The table below lists the elastic constant C12, band gap, minimum optical phonon frequency and shear modulus of 11 crystals that contain copper, calculated at the PBE level with Quantum ESPRESSO 7.5.

| crystal | C12 (GPa) | band gap (eV) | min. optical phonon at Γ (cm⁻¹) | shear modulus (GPa) |
|---|---|---|---|---|
| Ti2AlCuO6 (R3) | 175.91 | 1.03 | 72 | 75.3 |
| ZrCu2Au (Heusler) | 137.97 | 0.00 | 123 | 41.9 |
| Al2CuRh (P4/mmm) | 122.37 | 0.00 | 125 | 64.9 |
| CuPtSb (half-Heusler) | 116.38 | 0.00 | 129 | 5.3 |
| NiCuSn (I4/mmm) | 110.68 | 0.00 | 92 | 43.4 |
| ScAlCu2O4 (P-3m1) | 85.38 | 1.77 | 62 | 56.0 |
| CoCu (P4/nmm) | 83.44 | 0.00 | 136 | 70.1 |
| AlInCu2S4 (P-3m1) | 35.39 | 1.16 | 20 | 18.4 |
| NaCuCl2 (P4/mmm) | 30.79 | 0.25 | -95 | 13.8 |
| CuAgCl2 (R3m) | 28.91 | 0.31 | 21 | 5.6 |
| Li3Cu (Cu3Au type) | 23.18 | 0.00 | 187 | 12.2 |

- There is a general tendency for the band gap to be smaller where the minimum optical phonon frequency is higher.
- Compare ScAlCu2O4 with NaCuCl2: minimum optical phonon frequency 62 cm⁻¹ against -95 cm⁻¹, band gap 1.77 eV against 0.25 eV. Here the higher minimum optical phonon frequency comes with a larger band gap, contrary to the tendency.
- Of the crystals listed, Li3Cu has the highest minimum optical phonon frequency (187 cm⁻¹) and NaCuCl2 the lowest (-95 cm⁻¹).

The phonon table reports imaginary frequencies as negative numbers. A structure showing such a value is not stable in the form considered. Calculations of this kind do not show whether all of these crystals can be made, and some exist only on paper.